For 8 crystals of space group P6_3/mmc that contain nitrogen we computed the density and lattice parameter a at the rev-vdW-DF2 level in VASP. The results are given in the following table. The mean atomic mass column is derived from the formula alone and is not part of the computed results.

```
crystal  density (g/cm³)   a (Å)  mean atomic mass (u)
Ti2InN             6.525  3.0751                  56.1
ScN                3.659  3.7108                  29.5
N                  1.083  3.6666                  14.0
BN                 2.307  2.5099                  12.4
V2InN              7.336  3.0172                  57.7
Zr2InN             7.446  3.2838                  77.8
Hf2InN            12.124  3.2269                 121.5
MoN                9.123  2.8498                  55.0
```

In this table there is no clear relation between the lattice parameter a and the density.